Below are 17 crystals that contain lithium with their densities of states near the Fermi level. The values were calculated with r2SCAN, using VASP 6.6.1. Structure relaxation was done earlier, with PBEsol. The mean atomic mass column comes from the formula, not from the calculations.

\begin{tabular}{lrr}
\hline
crystal & DOS within 0.2 eV of the Fermi level (states/eV per atom) & mean atomic mass (u) \\
\hline
Li3Ag3AsN (P3m1) & 0.089 & 54.2 \\
LiAg2H6 (P321) & 0.112 & 25.4 \\
LiTlGe (P6\_3mc) & 0.120 & 94.6 \\
LiAg3Pd2H4 (Amm2) & 0.121 & 54.7 \\
Li2TlCuS2 (P-6m2) & 0.126 & 57.7 \\
Li2NiCuO4 (P2/m) & 0.141 & 25.0 \\
Li5In4 (P-3m1) & 0.154 & 54.9 \\
Li4AlAgPt2 (R-3m) & 0.253 & 69.1 \\
LiMgGa2Ge2 (P3m1) & 0.262 & 52.7 \\
LiZnCu2 (Heusler) & 0.275 & 49.9 \\
Li2AuAsTe4 (P-42m) & 0.284 & 99.5 \\
LiBi (P4/mmm) & 0.303 & 108.0 \\
LiGa2Ru (Heusler) & 0.395 & 61.9 \\
Li4CuAsF3 (P6/mmm) & 0.448 & 24.8 \\
LiCuAgS2 (I-4m2) & 0.553 & 48.5 \\
Li2NbBiSe6 (R-3) & 0.619 & 79.0 \\
Li2Br3 (R-3c) & 1.024 & 50.7 \\
\hline
\end{tabular}

The density of states near the Fermi level ranges from 0.089 states/eV per atom for Li3Ag3AsN to 1.024 states/eV per atom for Li2Br3. Across these crystals, the mean atomic mass says little about the density of states near the Fermi level. The mean atomic mass of LiZnCu2 is 49.9 u, that of Li2Br3 50.7 u, almost equal. Their densities of states near the Fermi level differ clearly, 0.275 states/eV per atom against 1.024 states/eV per atom. Calculations of this kind do not show whether all of these crystals can be made, and some of them exist only on paper.